**Computed mean nearest-neighbour distance, effective electron mass and band gap for a set of crystals of four elements**

Values of mean nearest-neighbour distance, effective electron mass and band gap are given for 10 crystals of four elements. They were obtained from revPBE calculations run in GPAW 26.7.0. The column of mean atomic mass is obtained directly from the composition. Such calculations leave open whether all of these crystals can be made. A part of them exists only on paper.

| crystal | structure | mean nearest-neighbour distance (Å) | electron mass (mₑ) | band gap (eV) | mean atomic mass (u) |
|---|---|---|---|---|---|
| CaHfAl2O6 | P4/mmm | 2.00 | 0.6 | 2.20 | 36.85 |
| Al3GaSb3As | R3m | 2.61 | 0.1 | 0.34 | 73.86 |
| ZnCdSeS | Pmm2 | 2.48 | 0.1 | 0.94 | 72.21 |
| Pb4TeSe2S | I4/mmm | 3.08 | 0.1 | 0.36 | 143.30 |
| AlGaInP3 | Imm2 | 2.44 | 0.1 | 1.34 | 50.74 |
| ScAl2GaN4 | P3m1 | 1.95 | 0.3 | 2.92 | 28.08 |
| LaLuAl2O6 | R32 | 2.01 | 2.0 | 4.86 | 46.38 |
| HfCd2SiO6 | Cm | 1.98 | 0.3 | 1.84 | 52.74 |
| BaAlSiH | P3m1 | 2.17 | 0.3 | 0.74 | 48.35 |
| Al2GaInN4 | P3m1 | 1.96 | 0.2 | 1.13 | 36.82 |

Extremes of band gap: maximum 4.86 eV (LaLuAl2O6), minimum 0.34 eV (Al3GaSb3As). The table shows a broad positive relation between band gap and effective electron mass: a larger band gap usually accompanies a larger effective electron mass. Counter to this, AlGaInP3 combines a larger band gap than BaAlSiH (1.34 eV against 0.74 eV) with a smaller effective electron mass (0.1 mₑ against 0.3 mₑ).